### Table: minimum direct gaps of crystals that contain aluminium

For 6 crystals that contain aluminium, the minimum direct gaps were calculated with rVV10 using VASP 6.6.1, and the results are collected in the table below. The geometries come from an earlier relaxation with PBE+D3(BJ). The mean atomic mass is not a result of the calculations. It follows directly from the chemical formula.

```
crystal   structure  minimum direct gap (eV)  mean atomic mass (u)
AlB3As4        Imm2                      0.7                  44.9
AlAuSe2      Pmn2_1                      0.3                  95.5
AlB3P4         Imm2                      0.9                  22.9
AlCuI3Br         Cm                      0.8                  91.9
ZnAl2S4         R3m                      0.9                  35.4
AlB3N4         Imm2                      2.9                  14.4
```

At the top of the range for minimum direct gap is AlB3N4, with 2.9 eV. At the bottom is AlAuSe2, with 0.3 eV. Crystals with a larger minimum direct gap tend to have a lower mean atomic mass, although the trend is not perfect. Compare AlCuI3Br with AlB3As4: AlCuI3Br has the larger minimum direct gap (0.8 eV against 0.7 eV) but the higher mean atomic mass (91.9 u against 44.9 u). The series AlB3N4 2.9 eV, AlB3P4 0.9 eV, AlB3As4 0.7 eV differs in one element only, taken successively down its group. Along it, the minimum direct gap falls each time. For the 3 crystals that contain boron, the mean minimum direct gap comes to 1.5 eV. For all other crystals it is 0.7 eV.